Using SIESTA with WC, I calculated the longitudinal speed of sound and minimum direct gap of 6 crystals that contain strontium, as listed below.

```
crystal	longitudinal speed of sound (km/s)	minimum direct gap (eV)
Sr2AsBr (R-3m)	3.70	1.422
SrSe2 (I4/mcm)	4.05	1.360
SrS2 (I4/mcm)	5.20	1.877
Sr2ZrPbO6 (P4/mmm)	6.17	1.794
BaSrHf2O6 (Fm-3m)	6.36	3.558
SrLi4N2 (I4_1/amd)	6.42	1.168
```

In terms of longitudinal speed of sound, SrLi4N2 was at the top with 6.42 km/s and Sr2AsBr at the bottom with 3.70 km/s. Across these crystals, knowing the longitudinal speed of sound told little about the minimum direct gap. BaSrHf2O6 and SrLi4N2 had nearly the same longitudinal speed of sound (6.36 km/s and 6.42 km/s) but clearly different minimum direct gap: 3.558 eV against 1.168 eV.